### Density, volume per atom, longitudinal speed of sound and Poisson's ratio of crystals that contain indium

The table below lists the density, volume per atom, longitudinal speed of sound and Poisson's ratio of 10 crystals that contain indium, which I calculated with PET-MAD-S 1.6 in UPET.

| crystal | structure | density (g/cm³) | volume per atom (Å³) | longitudinal speed of sound (km/s) | Poisson's ratio |
|---|---|---|---|---|---|
| ScInN2 | P4/mmm | 6.51 | 11.98 | 7.47 | 0.236 |
| ZrHfIn2N4 | Imma | 9.33 | 12.36 | 6.23 | 0.242 |
| YAl3In4N8 | Cm | 5.62 | 13.69 | 6.57 | 0.314 |
| AlIn6P7 | R3m | 4.44 | 24.93 | 4.96 | 0.294 |
| InSe | rock salt | 6.38 | 25.23 | 3.57 | 0.315 |
| In4AsP3 | Cm | 4.93 | 26.38 | 4.53 | 0.300 |
| Al2InBSb4 | P3m1 | 4.96 | 27.88 | 4.31 | 0.274 |
| Ga2In2Sb3P | Fmm2 | 5.41 | 29.36 | 3.97 | 0.272 |
| Ga3In2AuSb6 | P3m1 | 6.13 | 30.87 | 3.46 | 0.327 |
| In6Sb3As2P | Cm | 5.50 | 31.05 | 3.82 | 0.301 |

The lowest longitudinal speed of sound belonged to Ga3In2AuSb6 (3.46 km/s) and the highest longitudinal speed of sound to ScInN2 (7.47 km/s). There was a general tendency for a higher longitudinal speed of sound to go with a smaller volume per atom. Al2InBSb4 and InSe did not fit this. The longitudinal speed of sound of Al2InBSb4 was higher (4.31 km/s against 3.57 km/s), but its volume per atom was larger, 27.88 Å³ against 25.23 Å³. I split the table into the 3 crystals that contain nitrogen and the remainder. The mean longitudinal speed of sound was 6.76 km/s for the first group and 4.09 km/s for the second.